For 14 films that contain arsenic, we calculated electron affinity, band gap, surface energy and mean nearest-neighbour distance with r2SCAN, using VASP. The results are given in the following table.

```
crystal            crystal structure    film  electron affinity (eV)  band gap (eV)  surface energy (J/m²)  mean nearest-neighbour distance (Å)
Al2AsP(100)                   Pmn2_1   3.9 Å                   3.616           2.45                   0.73                               2.3157
Al2Ga3As5(100)                 I-4m2   4.0 Å                   3.612           2.04                   0.62                               2.3880
In2SbAs(11-20)                  P3m1   4.4 Å                   3.554           1.80                   0.36                               2.6428
AlAs(001)                       Pa-3  10.4 Å                   4.059           1.64                   0.63                               2.3986
Ga3In2As5(010)                    Cm   8.2 Å                   3.834           1.34                   0.61                               2.4771
Ga4Sb3As(010)                     Cm   4.3 Å                   3.821           1.30                   0.46                               2.5112
In2AsP(11-20)                    R3m  10.6 Å                   4.048           1.19                   0.63                               2.5707
Ga6As5P(010)                      Cm  17.9 Å                   4.004           1.18                   0.73                               2.4066
MgSiAs2(110)                   I-42d  10.5 Å                   4.234           1.17                   0.75                               2.3866
GaIn2Sb2As(11-20)               P3m1   8.8 Å                   3.884           0.98                   0.46                               2.6453
CdSnAs2(110)                   I-42d   8.7 Å                   4.300           0.87                   0.56                               2.6030
AlTlAsP(11-20)                  P3m1  10.3 Å                   4.279           0.84                   0.43                               2.4496
Al3As2P(100)                   I-4m2   6.0 Å                   5.016           0.63                   0.97                               2.3914
RhAsTe(001)                    P2_13   6.2 Å                   4.550           0.46                   0.85                               2.4651
```

When the crystals are compared pairwise, the one with the larger electron affinity mostly has the smaller band gap. Against this trend, AlAs(001) has a larger electron affinity than GaIn2Sb2As(11-20) (4.059 eV versus 3.884 eV), and still the band gap of AlAs(001) is larger: 1.64 eV against 0.98 eV.